For 12 crystals of three elements, the table gives the minimum direct gap and effective hole mass as obtained from SCAN calculations carried out with VASP. The crystal structures used here had been relaxed beforehand with PBEsol.

| crystal | structure | minimum direct gap (eV) | hole mass (mₑ) |
|---|---|---|---|
| LiNbO3 | C2/m | 4.1 | 1.493 |
| ScInN2 | P-6m2 | 1.0 | 0.607 |
| HfGeO4 | Pmmn | 1.6 | 1.452 |
| ScInN2 | R-3m | 1.9 | 0.419 |
| CsKCl2 | Cmcm | 5.2 | 2.436 |
| CsNaCl2 | Cmcm | 5.5 | 1.510 |
| Hf5SiN8 | F-43m | 1.5 | 0.709 |
| CsAgCl2 | Cmcm | 3.2 | 1.333 |
| HfSn3O8 | P2 | 2.9 | 2.422 |
| ZrHfO4 | Pc | 4.7 | 1.971 |
| Sc5InN6 | C2/m | 1.9 | 0.480 |
| Ge3N2O3 | Cmc2_1 | 1.7 | 1.012 |

The minimum direct gap ranges from 1.0 eV for ScInN2 (P-6m2) to 5.5 eV for CsNaCl2. The minimum direct gap and the effective hole mass go roughly hand in hand: a larger minimum direct gap usually comes with a larger effective hole mass. The trend does not hold for ScInN2 (R-3m) and Hf5SiN8. With 1.9 eV, ScInN2 (R-3m) has the larger minimum direct gap (against 1.5 eV for Hf5SiN8), but its effective hole mass is smaller: 0.419 mₑ against 0.709 mₑ. Among the entries, 5 crystals contain nitrogen. Their minimum direct gap averages 1.6 eV, while the others average 3.9 eV.